## Computed transverse speed of sound and volume per atom of crystals that contain aluminium

We calculated the transverse speed of sound and volume per atom of 7 crystals that contain aluminium with r2SCAN, using VASP, and collected the results in the table below.

| crystal | transverse speed of sound (km/s) | volume per atom (Å³) |
|---|---|---|
| InAlSb2 (R3m) | 2.336 | 32.27 |
| AlHgSbSe (R3m) | 1.966 | 29.44 |
| Al3CuAs2Te2 (P-4m2) | 2.718 | 25.03 |
| Al6Sb5As (P-62m) | 2.036 | 22.51 |
| Al3Cu (C2/m) | 3.341 | 14.66 |
| VAl3 (I4/mmm) | 5.414 | 14.41 |
| InAlN2 (Pmc2_1) | 3.949 | 12.77 |

In general, a higher transverse speed of sound went together with a smaller volume per atom, although not in every case. The tendency did not hold for InAlSb2 compared with AlHgSbSe: with a higher transverse speed of sound (2.336 km/s against 1.966 km/s), InAlSb2 had a larger volume per atom, 32.27 Å³ against 29.44 Å³. A mean volume per atom of 28.07 Å³ was found for the 3 crystals that contain antimony, and one of 16.72 Å³ for the rest.